This entry collects lattice parameter a and minimum optical phonon frequency for 14 crystals with the half-Heusler structure. None of the values is measured: I calculated all of them in GPAW with PBEsol.

```
crystal  a (Å)  min. optical phonon at Γ (cm⁻¹)
BaIBr     7.93                             79.2
BaICl     7.79                             88.1
BaIF      7.51                            −68.8
CaTlBi    7.39                             82.0
MgAgSb    6.46                            138.3
ZnInGe    6.40                             92.9
AuSiAs    6.17                            143.3
TaRuSb    6.12                            164.0
LiAlSi    5.91                            349.0
TiNiSb    5.87                            215.4
VMoSi     5.82                            169.5
TiCuPt    5.76                            133.0
ZnCuP     5.60                            124.5
CoSiGe    5.46                            241.8
```

The lattice parameter a ranges from 5.46 Å for CoSiGe to 7.93 Å for BaIBr. Where one crystal has a higher minimum optical phonon frequency than another, its lattice parameter a is usually smaller. TaRuSb has a higher minimum optical phonon frequency than ZnCuP (164.0 cm⁻¹ against 124.5 cm⁻¹), yet its lattice parameter a is larger: 6.12 Å against 5.60 Å. In the series BaIF 7.51 Å, BaICl 7.79 Å, BaIBr 7.93 Å a single element is replaced by the next one down its group each time, and each replacement raises the lattice parameter a. A negative entry in the phonon table is not a true negative frequency but an imaginary one, and it tells me that the structure cannot be stable in this form.